# Calculated density of states near the Fermi level and change in volume per atom for point defects in crystals that contain nitrogen

This table holds calculated values of density of states near the Fermi level and change in volume per atom for 9 point defects in crystals that contain nitrogen. The calculations used PBE and were run in VASP.

```json
[
  {"crystal": "HfN", "crystal structure": "rock salt", "defect": "25% W", "DOS within 0.4 eV of the Fermi level (states/eV per atom)": 0.385, "change in volume (%)": -2.9},
  {"crystal": "Hf5Si3N", "crystal structure": "P6_3/mcm", "defect": "V-doped, cell of 36 atoms", "DOS within 0.4 eV of the Fermi level (states/eV per atom)": 0.364, "change in volume (%)": -1.5},
  {"crystal": "HfNbN2", "crystal structure": "P-6m2", "defect": "25% Ta", "DOS within 0.4 eV of the Fermi level (states/eV per atom)": 0.359, "change in volume (%)": 0.0},
  {"crystal": "ZrHf3N4", "crystal structure": "I4/mmm", "defect": "6.25% C", "DOS within 0.4 eV of the Fermi level (states/eV per atom)": 0.296, "change in volume (%)": 0.5},
  {"crystal": "Al3PN2", "crystal structure": "P3m1", "defect": "8.33% Cd", "DOS within 0.4 eV of the Fermi level (states/eV per atom)": 0.140, "change in volume (%)": 0.8},
  {"crystal": "AlGaAsN", "crystal structure": "Pmc2_1", "defect": "25% O", "DOS within 0.4 eV of the Fermi level (states/eV per atom)": 0.134, "change in volume (%)": 1.7},
  {"crystal": "ScTiN2", "crystal structure": "Pmmn", "defect": "Zr-doped, cell of 32 atoms", "DOS within 0.4 eV of the Fermi level (states/eV per atom)": 0.295, "change in volume (%)": 1.8},
  {"crystal": "TiN", "crystal structure": "rock salt", "defect": "Cl-doped, cell of 32 atoms", "DOS within 0.4 eV of the Fermi level (states/eV per atom)": 0.425, "change in volume (%)": 4.2},
  {"crystal": "HfTi2N3", "crystal structure": "Immm", "defect": "16.7% P", "DOS within 0.4 eV of the Fermi level (states/eV per atom)": 0.427, "change in volume (%)": 10.7}
]
```

The change in volume per atom and the density of states near the Fermi level show no clear relation in this table. Crystals that contain titanium (3 in the table) reach a mean change in volume per atom of 5.6 %, compared with −0.2 % for the rest. Of all entries, HfTi2N3 with 16.7% P has the largest change in volume per atom, 10.7 %, and HfN with 25% W the smallest, −2.9 %.